Set: 13 crystals that contain oxygen. Quantities: effective electron mass and band gap. Source: LDA calculations in VASP. Structures come from an earlier relaxation with PBEsol.

```
crystal     structure  electron mass (mₑ)  band gap (eV)
ZrHfO4         P2_1/m                 1.4            4.4
BaSnP2O8         C2/m                 0.6            3.9
HfO2           P2_1/c                 1.3            3.9
LaYTa2O8           P2                 1.7            3.8
BaSrZrSnO6       Pmmm                 0.4            3.6
SnC2O6             C2                 0.7            2.6
Ba2YNbO6       P4/mmm                 0.7            2.0
PbSbAsO6        P-31c                 0.4            1.9
Zr2HfSn3O9       Cmmm                 0.3            1.7
ZrHfGe2O8        Amm2                 0.3            1.0
Sc2FeBiO6          Cm                 4.7            0.9
CuAuRe2O8         I-4                 1.0            0.7
Cu2WSnO6          R-3                 0.9            0.6
```

No clear trend links the band gap to the effective electron mass here.